Table of electron–phonon coupling constant and density for crystals that contain silver

For 7 crystals that contain silver, we calculated the electron–phonon coupling constant and density with r2SCAN, using the unnamed code. The results are collected in the table below.

```
crystal    structure  electron–phonon coupling λ  density (g/cm³)
InAgAu2        I-4m2                         0.5             13.9
AgW3      Cu3Au type                         0.5             17.2
AgPtMo2         Pmm2                         0.4             13.2
SrAg2Ge2      I4/mmm                         0.4              6.9
MgScAg2      Heusler                         0.3              6.3
MgAg       CsCl type                         0.2              6.1
AgPd         WC type                         0.1             11.1
```

Broadly, where the density is higher, the electron–phonon coupling constant is larger too. One exception is given by AgPd and MgScAg2: the density is higher for AgPd (11.1 g/cm³) than for MgScAg2 (6.3 g/cm³), while the electron–phonon coupling constant is smaller for AgPd (0.1) than for MgScAg2 (0.3).